## Crystals of space group R-3c, calculated mean nearest-neighbour distance and band gap

Listed are 11 crystals of space group R-3c with their mean nearest-neighbour distance and band gap, all computed at the r2SCAN level in the unnamed code.

| crystal | mean nearest-neighbour distance (Å) | band gap (eV) |
|---|---|---|
| LiOsO3 | 1.91 | 0.000 |
| ScCoO3 | 1.92 | 1.099 |
| LiWO3 | 1.96 | 0.000 |
| Sc2O3 | 2.06 | 4.752 |
| LaRhO3 | 2.11 | 0.923 |
| LuYO3 | 2.17 | 3.684 |
| Zr3C2 | 2.32 | 0.000 |
| Al2S3 | 2.38 | 2.889 |
| Zr3S | 2.47 | 0.000 |
| Ag2I3 | 2.97 | 0.000 |
| Cs6Br3ClO | 3.15 | 2.330 |

The mean nearest-neighbour distance is largest for Cs6Br3ClO and smallest for LiOsO3, at 3.15 Å and 1.91 Å. In this table, the band gap does not follow the mean nearest-neighbour distance in any clear way.